Elastic constant C11, Young's modulus and elastic constant C12 across crystals that contain zirconium

The table lists elastic constant C11, Young's modulus and elastic constant C12 for 13 crystals that contain zirconium, calculated with PET-OMat-S in UPET.

```
crystal	C11 (GPa)	Young's modulus (GPa)	C12 (GPa)
ZrCrN2 (P4/mmm)	370.2	312.4	124
ZrBe12 (I4/mmm)	340.0	275.2	-13
ZrAlC2 (P4/mmm)	374.6	271.0	91
Zr2InTe3 (P-3m1)	63.5	40.3	25
Zr4Co4Sb3P (P-43m)	265.3	202.2	58
ZrHfZn6 (I4mm)	153.3	114.7	49
ZrFe2Sn2 (I4/mmm)	123.8	86.2	103
ZrTi2CN2 (I4mm)	464.9	392.1	168
Zr2Hf2NbVN6 (P3m1)	390.9	319.8	147
ZrHf2WN4 (P-3m1)	392.1	322.4	131
ZrTiMoN3 (P3m1)	368.4	257.0	179
ZrCoP (half-Heusler)	302.6	222.2	104
Zr10Ge7 (P-31m)	226.8	166.4	77
```

Of the crystals listed, ZrTiMoN3 has the highest elastic constant C12 (179 GPa) and ZrBe12 the lowest elastic constant C12 (-13 GPa). Where the elastic constant C12 is higher, the elastic constant C11 is mostly higher as well. The trend does not hold for ZrFe2Sn2 and ZrBe12. With 103 GPa against -13 GPa, the elastic constant C12 of ZrFe2Sn2 is higher, while its elastic constant C11, 123.8 GPa against 340.0 GPa, is lower. Separating the 5 crystals that contain nitrogen gives a mean elastic constant C12 of 150 GPa for them and 62 GPa for the rest.